Below are the minimum optical phonon frequency, transverse speed of sound and longitudinal speed of sound of 14 crystals of two elements. All values come from MACE-MPA-0 calculations run in MACE.

```
crystal    structure  min. optical phonon at Γ (cm⁻¹)  transverse speed of sound (km/s)  longitudinal speed of sound (km/s)
NaBi2    cubic Laves                           -27.86                             0.999                                 2.4
CoAg3          P-6m2                            45.89                             1.844                                 3.9
CoAg           P-3m1                            43.78                             2.171                                 4.4
Ni3Au           Imm2                            80.71                             2.183                                 4.5
Th2Zn17         R-3m                            63.66                             2.415                                 4.3
CoPt         WC type                           133.74                             2.470                                 4.8
NiSb       NiAs type                           120.92                             2.605                                 4.7
Nb2W3           Fmmm                            62.36                             2.676                                 5.5
Al5Co           P2/m                            77.60                             3.052                                 6.4
V7Ru          I4/mmm                           157.80                             3.076                                 6.6
Co5Ru3          P3m1                            54.18                             3.391                                 6.1
NiRu2          P-62m                           125.93                             3.403                                 6.4
Co4Ni3        I4/mmm                            98.28                             3.480                                 6.3
NbRh3     Cu3Au type                           122.77                             3.503                                 6.3
```

The highest minimum optical phonon frequency in the table belongs to V7Ru, at 157.80 cm⁻¹, and the lowest to NaBi2, at -27.86 cm⁻¹. Looking across the table, longitudinal speed of sound and minimum optical phonon frequency tend to rise together, although the trend is not strict.

The trend does not hold for Al5Co and CoPt. Although Al5Co has the higher longitudinal speed of sound (6.4 km/s against 4.8 km/s), its minimum optical phonon frequency is lower: 77.60 cm⁻¹ against 133.74 cm⁻¹. Co5Ru3 and Ni3Au also go against the tendency. Although the longitudinal speed of sound of Co5Ru3 is higher (6.1 km/s against 4.5 km/s), its minimum optical phonon frequency of 54.18 cm⁻¹ is lower than the 80.71 cm⁻¹ found for Ni3Au.

Where the phonon table shows a negative frequency, the frequency is in fact imaginary. This indicates that the structure is not stable in its present form.